For 10 crystals of space group R-3m, the volume per atom, density of states near the Fermi level and Fermi velocity were calculated with LAK using VASP, and the results are collected in the table below.

```json
[
  {"crystal": "CuPt", "volume per atom (Å³)": 14.3, "DOS within 0.2 eV of the Fermi level (states/eV per atom)": 0.4, "mean Fermi velocity (×10⁵ m/s)": 8.0},
  {"crystal": "Hf2SiC", "volume per atom (Å³)": 15.7, "DOS within 0.2 eV of the Fermi level (states/eV per atom)": 0.3, "mean Fermi velocity (×10⁵ m/s)": 6.3},
  {"crystal": "TiWC2", "volume per atom (Å³)": 10.4, "DOS within 0.2 eV of the Fermi level (states/eV per atom)": 0.3, "mean Fermi velocity (×10⁵ m/s)": 6.1},
  {"crystal": "NbMo", "volume per atom (Å³)": 18.0, "DOS within 0.2 eV of the Fermi level (states/eV per atom)": 0.9, "mean Fermi velocity (×10⁵ m/s)": 5.9},
  {"crystal": "HfTaSi2", "volume per atom (Å³)": 18.3, "DOS within 0.2 eV of the Fermi level (states/eV per atom)": 0.5, "mean Fermi velocity (×10⁵ m/s)": 5.2},
  {"crystal": "PtIr", "volume per atom (Å³)": 15.3, "DOS within 0.2 eV of the Fermi level (states/eV per atom)": 1.3, "mean Fermi velocity (×10⁵ m/s)": 4.9},
  {"crystal": "Sc2AsTe", "volume per atom (Å³)": 23.8, "DOS within 0.2 eV of the Fermi level (states/eV per atom)": 0.5, "mean Fermi velocity (×10⁵ m/s)": 4.6},
  {"crystal": "PtRh", "volume per atom (Å³)": 15.3, "DOS within 0.2 eV of the Fermi level (states/eV per atom)": 1.7, "mean Fermi velocity (×10⁵ m/s)": 4.1},
  {"crystal": "Mo2N", "volume per atom (Å³)": 12.4, "DOS within 0.2 eV of the Fermi level (states/eV per atom)": 0.5, "mean Fermi velocity (×10⁵ m/s)": 3.8},
  {"crystal": "TiVSi2", "volume per atom (Å³)": 15.7, "DOS within 0.2 eV of the Fermi level (states/eV per atom)": 0.7, "mean Fermi velocity (×10⁵ m/s)": 3.0}
]
```

Sorting by volume per atom does not bring the density of states near the Fermi level into any recognisable order.